Calculations with GFN1-xTB in tblite gave the distance to the site's neighbours and change in volume per atom of 13 point defects in crystals that contain tin. These values are collected in the table.

| crystal | crystal structure | defect | mean distance to neighbours (Å) | change in volume (%) |
|---|---|---|---|---|
| SiGeSn2 | P-4m2 | 25% Sb | 2.810 | 2.119 |
| Ge3Sn | Pmn2_1 | 8.33% B | 2.198 | −6.272 |
| Si4Ge7Sn3 | R3m | 14.3% C | 2.245 | −8.203 |
| SiGe2Sn | P3m1 | 11.1% Sb | 2.630 | −0.155 |
| Si3Ge6Sn | Cm | B-doped, cell of 30 atoms | 2.158 | −3.262 |
| Si4Ge3Sn5 | P3m1 | Sb-doped, cell of 36 atoms | 2.745 | 0.548 |
| Si2Sn | P3m1 | 12.5% Al | 2.575 | 0.229 |
| Si3Ge4Sn | Pmm2 | 25% As | 2.550 | −1.181 |
| Si4Ge9Sn3 | P3m1 | 25% B | 2.302 | −5.833 |
| Si7Sn3 | R3m | 4.76% As | 2.556 | −0.364 |
| SiGe4Sn | P3m1 | In-doped, cell of 36 atoms | 2.699 | 0.009 |
| Si6SnC | R3m | Al-doped, cell of 32 atoms | 2.570 | 4.068 |
| Sn | P6_3/mmc | 12.5% Sb | 2.788 | −0.445 |

Crystals with a larger distance to the site's neighbours mostly have a larger change in volume per atom as well. Sn with 12.5% Sb is an exception. Its distance to the site's neighbours is larger than that of Al-doped Si6SnC, 2.788 Å against 2.570 Å. Yet its change in volume per atom is smaller, −0.445 % against 4.068 %. Si3Ge4Sn with 25% As and Al-doped Si6SnC have nearly the same distance to the site's neighbours, 2.550 Å and 2.570 Å. Their change in volume per atom differs clearly, −1.181 % against 4.068 %.